## Table of density and longitudinal speed of sound for crystals that contain phosphorus

Each row gives density and longitudinal speed of sound for one of 9 crystals that contain phosphorus. The numbers were calculated with PBE+D3, using SIESTA.

<table>
<tr><th>crystal</th><th>structure</th><th>density (g/cm³)</th><th>longitudinal speed of sound (km/s)</th></tr>
<tr><td>B2PN</td><td>Cm</td><td>2.8</td><td>10.86</td></tr>
<tr><td>Ga4AsP3</td><td>P-43m</td><td>4.3</td><td>5.78</td></tr>
<tr><td>GaInP2</td><td>P-4m2</td><td>4.4</td><td>5.26</td></tr>
<tr><td>Ga4As3P</td><td>P-43m</td><td>4.9</td><td>5.23</td></tr>
<tr><td>Ga3SbP2</td><td>I-4m2</td><td>4.6</td><td>5.03</td></tr>
<tr><td>Al3As2P</td><td>Imm2</td><td>3.2</td><td>6.41</td></tr>
<tr><td>B2PN</td><td>Amm2</td><td>2.6</td><td>10.07</td></tr>
<tr><td>Ga2AsP</td><td>P-4m2</td><td>4.6</td><td>5.31</td></tr>
<tr><td>GaP</td><td>zinc blende</td><td>4.0</td><td>5.99</td></tr>
</table>

The highest longitudinal speed of sound in the table belongs to B2PN (Cm), at 10.86 km/s. The lowest belongs to Ga3SbP2, at 5.03 km/s. The longitudinal speed of sound and the density tend to move in opposite directions. An example against the trend: B2PN (Cm) has a longitudinal speed of sound of 10.86 km/s, B2PN (Amm2) one of 10.07 km/s. The density of B2PN (Cm) is 2.8 g/cm³, which is higher than 2.6 g/cm³ for B2PN (Amm2).